**Computed distance to the site's neighbours, change in volume per atom and substitution energy for point defects in crystals that contain hydrogen**

Here we compare 13 point defects in crystals that contain hydrogen by their distance to the site's neighbours, change in volume per atom and substitution energy. Every value comes from a SevenNet-0 calculation in SevenNet.

```
crystal,crystal structure,defect,mean distance to neighbours (Å),change in volume (%),substitution energy (eV)
CsHSO4,P2_1/c,"P-doped, cell of 28 atoms",2.10,6.313,4.475
LiHF2,R-3m,"S-doped, cell of 32 atoms",1.37,6.003,5.218
CsPH2O4,P2_1/m,"Ge-doped, cell of 32 atoms",1.77,4.546,3.779
Li4HN,I4_1/a,"C-doped, cell of 24 atoms",2.17,3.775,3.300
BaGa2H2,P-3m1,"O-doped, cell of 30 atoms",1.88,2.016,-2.892
NbH2,fluorite,"F-doped, cell of 24 atoms",2.12,1.560,-2.119
ZrH2,I4/mmm,"O-doped, cell of 48 atoms",2.20,1.000,-3.123
AlHO2,Pa-3,"N-doped, cell of 32 atoms",1.05,0.545,4.894
Al2P3H3O9,P6_3/m,"N-doped, cell of 34 atoms",1.56,0.361,4.586
KMgH3,cubic perovskite,"Ba-doped, cell of 40 atoms",2.77,0.176,-1.104
SrGaSiH,P3m1,"Al-doped, cell of 36 atoms",1.69,0.149,-0.093
CaMg3H8,Immm,"Au-doped, cell of 24 atoms",1.71,-0.562,1.573
CaNiH3,cubic perovskite,"Mg-doped, cell of 40 atoms",2.50,-2.104,1.235
```

- Sort the crystals by substitution energy, and their distances to the site's neighbours mostly run the other way.
- The trend does not hold for P-doped CsHSO4 and Al-doped SrGaSiH. The substitution energy of P-doped CsHSO4 (4.475 eV) exceeds that of Al-doped SrGaSiH (-0.093 eV), while the distance to the site's neighbours of P-doped CsHSO4 (2.10 Å) is larger than the 1.69 Å of Al-doped SrGaSiH.
- Mg-doped CaNiH3 likewise defies the tendency when set against O-doped BaGa2H2. Its substitution energy reaches 1.235 eV, while O-doped BaGa2H2 stops at -2.892 eV. Yet the distance to the site's neighbours of Mg-doped CaNiH3, 2.50 Å, is larger than that of O-doped BaGa2H2, 1.88 Å.
- Among the crystals, 4 contain oxygen. Their mean distance to the site's neighbours is 1.62 Å, against 2.05 Å for all the others.
- Between N-doped AlHO2, at 1.05 Å, and Ba-doped KMgH3, at 2.77 Å, lie the distances to the site's neighbours of all the other crystals.

The defects are neutral, and their energies refer to atoms exchanged with the pure elements.